The numbers below are calculated, not measured: density of states near the Fermi level, maximum atomic spin moment and degree of spin polarisation near the Fermi level for 11 crystals that contain aluminium, obtained with LDA (VWN) in FLEUR MaX-R8.1. The crystal structures were relaxed beforehand with PBEsol, not with the method used for these values.

\begin{tabular}{lrrr}
\hline
crystal & DOS within 0.2 eV of the Fermi level (states/eV per atom) & max. spin moment of an atom (μB) & degree of spin polarisation (\%) \\
\hline
AlCoIr2 (P3m1) & 1.126 & 0.874 & 2 \\
AlCo (R-3m) & 1.004 & 0.376 & 3 \\
Al3CoNiIr (P4mm) & 0.540 & 0.157 & 4 \\
Al2CoPt (P4/mmm) & 0.514 & 0.559 & 8 \\
Al3CoPt4 (P3m1) & 0.680 & 0.941 & 26 \\
Y2Mn2AlSb (Amm2) & 1.334 & 2.615 & 27 \\
MnAl3 (Cu3Au type) & 0.574 & 1.919 & 39 \\
AlFe3C (Pm-3m) & 1.165 & 0.479 & 44 \\
SmTi2AlN (P4/mmm) & 2.049 & 5.377 & 63 \\
SmGd2AlN (P4/mmm) & 2.635 & 7.025 & 77 \\
MnAl (CsCl type) & 1.093 & 1.784 & 83 \\
\hline
\end{tabular}

As a rough rule, crystals with a larger maximum atomic spin moment here also tend to have a higher degree of spin polarisation near the Fermi level, though not in every case. Al3CoPt4 and AlFe3C go against the trend. The maximum atomic spin moment is larger for Al3CoPt4 (0.941 μB versus 0.479 μB), but the degree of spin polarisation near the Fermi level of Al3CoPt4 (26 %) is lower than that of AlFe3C (44 %). Another exception: AlCoIr2 has a larger maximum atomic spin moment than Al3CoNiIr (0.874 μB against 0.157 μB), but its degree of spin polarisation near the Fermi level is lower, 2 % compared with 4 %. Of all the entries, AlCoIr2 has the lowest degree of spin polarisation near the Fermi level (2 %), while MnAl has the highest (83 %).